The table below lists density and mean nearest-neighbour distance for 16 crystals that contain manganese, calculated with MACE-MPA-0 in MACE.

| crystal | structure | density (g/cm³) | mean nearest-neighbour distance (Å) |
|---|---|---|---|
| LaScMn2O6 | P-3m1 | 4.948 | 2.0163 |
| LiMg6MnO8 | P4/mmm | 3.594 | 2.0561 |
| Mn6Zn2CN | P4/mmm | 7.069 | 2.0833 |
| MnSi2 | I4/mcm | 4.849 | 2.4337 |
| MnFe2 | C2/m | 8.652 | 2.4415 |
| MnPbAsP | P3m1 | 7.531 | 2.4519 |
| MnPbS3 | P6_3mc | 5.824 | 2.4726 |
| Mn2Ni5 | Immm | 8.308 | 2.4970 |
| Mn2ZnSe4 | spinel | 5.348 | 2.5125 |
| MgMn2GaNi4 | R-3m | 7.178 | 2.5130 |
| Mn2CdReGe2 | Cccm | 8.824 | 2.5761 |
| TaMn2Al | Heusler | 9.745 | 2.6006 |
| MnFeNi3Pt3 | P-4m2 | 13.571 | 2.6120 |
| Mn3Au3Sn2 | Amm2 | 11.405 | 2.7985 |
| Mn2CdHg | Heusler | 9.796 | 2.8553 |
| Zr3Mn3Sn2 | P-6m2 | 7.183 | 2.9053 |

Density ranges from 3.594 g/cm³ for LiMg6MnO8 to 13.571 g/cm³ for MnFeNi3Pt3. In most cases, the crystal with the higher density also has the larger mean nearest-neighbour distance.

MnFe2 and Mn2ZnSe4 do not fit the tendency. The density of MnFe2 is higher (8.652 g/cm³ against 5.348 g/cm³), while its mean nearest-neighbour distance is smaller (2.4415 Å against 2.5125 Å). Mn2CdReGe2 and Zr3Mn3Sn2 are another exception: Mn2CdReGe2 has the higher density (8.824 g/cm³ against 7.183 g/cm³), yet its mean nearest-neighbour distance is smaller (2.5761 Å against 2.9053 Å). Mn6Zn2CN and MgMn2GaNi4 have nearly the same density (7.069 g/cm³ and 7.178 g/cm³) but clearly different mean nearest-neighbour distance (2.0833 Å and 2.5130 Å). Splitting the table, the 3 crystals that contain nickel average 9.686 g/cm³ in density, against 7.290 g/cm³ for all others.